Table of mean nearest-neighbour distance and density for crystals of space group Cm that contain oxygen

Below are the mean nearest-neighbour distance and density of 9 crystals of space group Cm that contain oxygen. The calculations used PET-MAD-S 1.6 as implemented in UPET 0.3.1. The mean atomic mass was obtained from the formula and is not an output of the runs.

| crystal | mean atomic mass (u) | mean nearest-neighbour distance (Å) | density (g/cm³) |
|---|---|---|---|
| NbVO5 | 32 | 1.759 | 4.0 |
| ScGa3O6 | 35 | 1.875 | 5.2 |
| Al2GaInO6 | 33 | 1.876 | 5.4 |
| Hf2WMoO10 | 57 | 1.884 | 7.0 |
| ZrTiO4 | 34 | 1.913 | 4.2 |
| LuScTa2O8 | 59 | 1.945 | 6.9 |
| ZnCdO2 | 52 | 2.021 | 6.3 |
| MgSnBi2O6 | 66 | 2.028 | 7.9 |
| TaWO3 | 83 | 2.074 | 12.3 |

Compared pair by pair, the crystal whose mean nearest-neighbour distance is larger usually has the higher mean atomic mass too. The tendency does not hold for Al2GaInO6 and ScGa3O6. Although Al2GaInO6 has a larger mean nearest-neighbour distance (1.876 Å against 1.875 Å), its mean atomic mass of 33 u is lower than the 35 u of ScGa3O6. Al2GaInO6 and Hf2WMoO10 share almost the same mean nearest-neighbour distance (1.876 Å and 1.884 Å). The mean atomic mass still differs clearly, 33 u for Al2GaInO6 against 57 u for Hf2WMoO10. Of all entries, TaWO3 has the largest mean nearest-neighbour distance (2.074 Å) and NbVO5 the smallest mean nearest-neighbour distance (1.759 Å).